We used VASP with PW91 to calculate the maximum atomic spin moment, Fermi velocity and degree of spin polarisation near the Fermi level of 9 crystals of three elements, and the table summarizes what came out. Before the calculations, the structures were relaxed with a different method, PBEsol.

```
crystal,structure,max. spin moment of an atom (μB),mean Fermi velocity (×10⁵ m/s),degree of spin polarisation (%)
LiMnPd2,Heusler,3.75,6.164,9
NbMnAs2,P-3m1,2.16,2.888,20
ScTiCu2,Pmm2,0.28,1.989,22
In2CoCu,P-6m2,0.72,3.300,27
FeCuSe2,R-3m,2.45,3.452,28
TaMnB2,Amm2,1.63,3.040,34
FeCoNi2,Cmmm,2.58,2.959,60
CoCuAg,P3m1,1.59,3.712,63
Fe2CoRh,P4/mmm,2.88,2.779,66
```

Of all the crystals listed, LiMnPd2 has the largest maximum atomic spin moment (3.75 μB) and ScTiCu2 the smallest (0.28 μB). Sorting the crystals by Fermi velocity gives no clear ordering of the maximum atomic spin moment. Taken as a group, the 4 crystals that contain copper average 1.26 μB in maximum atomic spin moment, against 2.60 μB for all other entries.